Collected below are 11 crystals of space group P-6m2 that contain tellurium and their density and minimum optical phonon frequency, each value the result of a MACE-MPA-0 calculation in MACE.

| crystal | density (g/cm³) | min. optical phonon at Γ (cm⁻¹) |
|---|---|---|
| Y2MgTe4 | 4.12 | 35 |
| GaIn2BTe6 | 5.87 | -231 |
| Mg3Te2Se | 4.51 | 16 |
| Ba2Zr2Te3Se3 | 5.53 | -48 |
| Ba2Ti2Te3Se3 | 5.49 | -35 |
| Y4P2Te3 | 4.79 | -67 |
| Ba2Hf2Te3Se3 | 6.41 | -51 |
| GaIn2TlTe6 | 5.94 | -86 |
| HgPb5Te6 | 6.37 | 17 |
| Cu4TeSeS2 | 6.43 | -30 |
| Mn2TeS | 5.56 | 101 |

Mn2TeS tops the list for minimum optical phonon frequency with 101 cm⁻¹, while GaIn2BTe6 comes last with -231 cm⁻¹. In this table, density and minimum optical phonon frequency show no clear relation to each other. Any negative entry among these phonon frequencies should be read as an imaginary frequency. Its presence tells us that the crystal, arranged this way, is not stable.